# Calculated densities of states near the Fermi level across crystals of space group R3m

The table lists the densities of states near the Fermi level of 7 crystals of space group R3m, which we calculate with optB86b-vdW in VASP. Before these calculations, we relax the crystal structures with PBE+D3(BJ). Unlike the other columns, the mean atomic mass depends only on the formula.

| crystal | DOS within 0.2 eV of the Fermi level (states/eV per atom) | mean atomic mass (u) |
|---|---|---|
| InAuTeS | 0.083 | 117.86 |
| GaAuTeS | 0.131 | 106.59 |
| SiPbAs2 | 0.153 | 96.28 |
| GePbAs2 | 0.170 | 107.42 |
| NbSeS | 0.860 | 67.98 |
| NbSe2 | 0.867 | 83.62 |
| NbTeS | 0.965 | 84.19 |

Where the mean atomic mass is higher, the density of states near the Fermi level is usually lower. One exception involves NbTeS and NbSeS. The mean atomic mass of NbTeS is higher (84.19 u against 67.98 u), but its density of states near the Fermi level is higher (0.965 states/eV per atom against 0.860 states/eV per atom). The density of states near the Fermi level reaches its maximum for NbTeS (0.965 states/eV per atom) and its minimum for InAuTeS (0.083 states/eV per atom).